## Results: maximum zone-centre phonon frequency without LO shift, formation energy and minimum optical phonon frequency for crystals of space group P3m1 that contain sulfur

I ran PBE calculations in Quantum ESPRESSO for 12 crystals of space group P3m1 that contain sulfur and collected their maximum zone-centre phonon frequency without LO shift, formation energy and minimum optical phonon frequency in the table below.

| crystal | max. phonon at Γ, no LO shift (cm⁻¹) | formation energy (eV/atom) | min. optical phonon at Γ (cm⁻¹) |
|---|---|---|---|
| Mg2SeS | 321.57 | -1.3374 | 73.22 |
| MgCdS2 | 315.11 | -1.0420 | 63.78 |
| LaBiS3 | 246.81 | -1.2016 | 51.94 |
| LaLuSO2 | 653.88 | -2.7636 | 45.57 |
| Cd2SeS | 246.69 | -0.6231 | 38.48 |
| ZnHgS2 | 307.45 | -0.4310 | 38.15 |
| CaZnCdS3 | 327.35 | -1.0563 | 33.40 |
| Mg3HgS4 | 369.80 | -1.1007 | 33.36 |
| Cd4SeS3 | 277.34 | -0.6317 | 30.70 |
| Zn3HgS4 | 321.34 | -0.6129 | 30.47 |
| Cd3TeSeS | 251.99 | -0.5387 | 27.06 |
| Hg3SeS2 | 252.03 | -0.1669 | 20.52 |

- The formation energy ranges from -2.7636 eV/atom for LaLuSO2 to -0.1669 eV/atom for Hg3SeS2.
- Sorting by formation energy roughly reverses the order by minimum optical phonon frequency, since higher formation energies tend to come with lower minimum optical phonon frequencies.
- An exception is Cd2SeS: its formation energy is higher than that of Mg3HgS4 (-0.6231 eV/atom against -1.1007 eV/atom), yet its minimum optical phonon frequency is higher (38.48 cm⁻¹ against 33.36 cm⁻¹).
- The formation energy is almost equal for MgCdS2 and CaZnCdS3, -1.0420 eV/atom against -1.0563 eV/atom, yet the minimum optical phonon frequency differs clearly, 63.78 cm⁻¹ against 33.40 cm⁻¹.

These calculations do not tell me whether all of these crystals can be made. Some of them exist only on paper.